The table below lists the density and volume per atom of 8 crystals of space group P-4m2, which I calculated with PBE in VASP 6.6.1. The mean atomic mass in the table is not a calculated result. It follows from the formula.

| crystal | density (g/cm³) | mean atomic mass (u) | volume per atom (Å³) |
|---|---|---|---|
| Ga3BSb4 | 5.47 | 88 | 26.8 |
| Ta2AlN2 | 7.97 | 83 | 17.4 |
| Ga3InAs4 | 5.12 | 78 | 25.3 |
| ZnGeAs2 | 5.07 | 72 | 23.6 |
| Ga3InP4 | 4.19 | 56 | 22.2 |
| Zr2Si3 | 4.83 | 53 | 18.3 |
| Ga3InN4 | 6.19 | 48 | 12.7 |
| Be2S3 | 2.27 | 23 | 16.7 |

Of all entries, Ga3BSb4 comes out with the largest volume per atom (26.8 Å³). The smallest volume per atom is that of Ga3InN4, at 12.7 Å³. As a rule in this table, a higher mean atomic mass goes together with a larger volume per atom. Ta2AlN2 and ZnGeAs2 go against this. Ta2AlN2 has the higher mean atomic mass of the two, 83 u compared with 72 u, but its volume per atom, 17.4 Å³, is smaller than the 23.6 Å³ of ZnGeAs2. Replacing one element by the next in its group gives Ga3InN4 12.7 Å³, Ga3InP4 22.2 Å³, Ga3InAs4 25.3 Å³, so the volume per atom rises at each step.